# Computed maximum atomic spin moments, crystals of two elements

The data set covers 7 crystals of two elements. Their maximum atomic spin moments are computed values, from optB86b-vdW calculations run in VASP. Before these calculations, all geometries had been optimised using r2SCAN. Unlike the other columns, the mean atomic mass comes straight from the composition and involves no calculation of the crystal.

| crystal | structure | max. spin moment of an atom (μB) | mean atomic mass (u) |
|---|---|---|---|
| TiHg | P4/nmm | 0.28 | 124 |
| LaNi5 | P6/mmm | 0.30 | 72 |
| NiF2 | P4_2/mnm | 1.60 | 32 |
| MoP2 | Pa-3 | 1.77 | 53 |
| CoPt3 | Cu3Au type | 1.93 | 161 |
| Fe2O3 | R-3c | 3.02 | 32 |
| MnRu | Imma | 3.08 | 78 |

MnRu has the largest maximum atomic spin moment of all entries, at 3.08 μB. At the other end is TiHg, with 0.28 μB. No consistent link between mean atomic mass and maximum atomic spin moment is apparent in these data.